# Mean nearest-neighbour distance and surface energy of films that contain germanium

All values in the table are calculated. They cover the mean nearest-neighbour distance and surface energy of 11 films that contain germanium and come from rigid-ion Morse runs in LAMMPS 22 Jul 2025.

```
crystal         crystal structure    film  mean nearest-neighbour distance (Å)  surface energy (J/m²)
Al2SiGeO7(010)                 Cm   7.8 Å                                1.696                   2.41
GeO2(101)                  rutile   9.7 Å                                1.827                   2.14
GeSnO4(100)               P-42_1m   9.3 Å                                1.845                   2.04
Si3GeO8(001)                 Immm   9.2 Å                                1.744                   1.94
ZrSiGe2O8(100)               Cmmm   9.3 Å                                1.815                   1.87
SiGeO4(110)                I4_1md   6.5 Å                                1.689                   1.87
MgSc2GeO6(010)             P2_1/c   8.0 Å                                1.908                   1.83
Ca2Ge3O8(110)                C2/m  10.3 Å                                1.856                   1.30
MgGeO3(001)                  C2/m   5.7 Å                                1.746                   1.10
Li4SiGeO6(010)                 Cm   4.7 Å                                1.731                   0.77
Li2GeO3(100)               Cmc2_1  14.4 Å                                1.782                   0.73
```

We see no obvious link between surface energy and mean nearest-neighbour distance in this set. Al2SiGeO7(010) has the highest surface energy in the table (2.41 J/m²), and Li2GeO3(100) the lowest surface energy (0.73 J/m²).